# Table of electron affinity, minimum direct gap and ionisation energy: films that contain zinc

Calculated values of electron affinity, minimum direct gap and ionisation energy follow for 7 films that contain zinc. Method: PBE+D3. Program: GPAW 26.7.0. The structures had been relaxed beforehand with PBEsol.

\begin{tabular}{lrrrrr}
\hline
crystal & crystal structure & film & electron affinity (eV) & minimum direct gap (eV) & ionisation energy (eV) \\
\hline
CdZnS2(11-20) & P3m1 & 9.8 Å & 4.1 & 2.04 & 6.10 \\
ZnS(11-20) & wurtzite & 3.8 Å & 2.9 & 3.41 & 6.29 \\
ZnSe(110) & – & 12 Å, Se at the surface & 3.8 & 1.83 & 5.64 \\
ZnCl2(110) & I-42d & 9.7 Å & 3.8 & 3.80 & 7.64 \\
Zn3TeSe2(110) & – & 12 Å, Te at the surface & 3.5 & 1.50 & 5.02 \\
HgZnTe2(11-20) & P3m1 & 6.7 Å & 3.7 & 1.61 & 5.29 \\
Zn2TeS(11-20) & P3m1 & 8.1 Å & 3.4 & 2.02 & 5.46 \\
\hline
\end{tabular}

The minimum direct gap ranges from 1.50 eV for Zn3TeSe2(110) to 3.80 eV for ZnCl2(110). Crystals with a higher ionisation energy mostly have a larger minimum direct gap as well. Not every pair follows the tendency. ZnSe(110) has a higher ionisation energy than Zn2TeS(11-20) (5.64 eV and 5.46 eV), but its minimum direct gap is smaller (1.83 eV and 2.02 eV). The 3 crystals that contain tellurium have a mean minimum direct gap of 1.71 eV. The others average 2.77 eV.